Below are 10 point defects in crystals that contain sulfur with their defect formation energy and maximum gap near the Fermi level. We computed them with rev-vdW-DF2, using Quantum ESPRESSO.

| crystal | crystal structure | defect | defect formation energy (eV) | max. gap near the Fermi level (eV) |
|---|---|---|---|---|
| HfPtSe2S2 | Pm | S-on-Se antisite (next to 1 Hf and 2 Pt), cell of 24 atoms | -0.3 | 0.5 |
| ZnIn2S4 | R3m | Zn-on-In antisite (4-fold site), cell of 28 atoms | 0.0 | 0.8 |
| WMoS4 | P-6m2 | W-on-Mo antisite, +1.6% biaxial strain in the (0001) plane, cell of 24 atoms | 0.2 | 0.7 |
| GeSnTeS | R3m | Ge-on-Sn antisite, cell of 28 atoms | 0.5 | 0.4 |
| PtSnSe2S2 | Pm | Pt-on-Se antisite (next to 2 Pt and 1 Sn), cell of 24 atoms | 1.2 | 0.6 |
| Ge3SnS4 | Pm | S vacancy (site 1 of 4), cell of 31 atoms | 2.1 | 0.8 |
| MoSeS | P-6m2 | S interstitial, cell of 25 atoms | 2.2 | 0.4 |
| ZnCdHgS3 | C2 | S vacancy (site 4 of 4), cell of 23 atoms | 2.4 | 0.8 |
| Sb4Se3S3 | P2_1/m | Sb vacancy (next to 3 S and 3 Se), cell of 39 atoms | 2.8 | 0.9 |
| W2Se3S | P3m1 | Se-on-W antisite (next to 3 S and 3 Se), cell of 24 atoms | 5.2 | 0.4 |

The highest defect formation energy is found for the Se-on-W antisite in W2Se3S (5.2 eV), the lowest defect formation energy for the S-on-Se antisite in HfPtSe2S2 (-0.3 eV). In this set, the maximum gap near the Fermi level does not follow the defect formation energy in any clear way.

All defects are neutral, and their energies refer to exchange of atoms with the pure elements.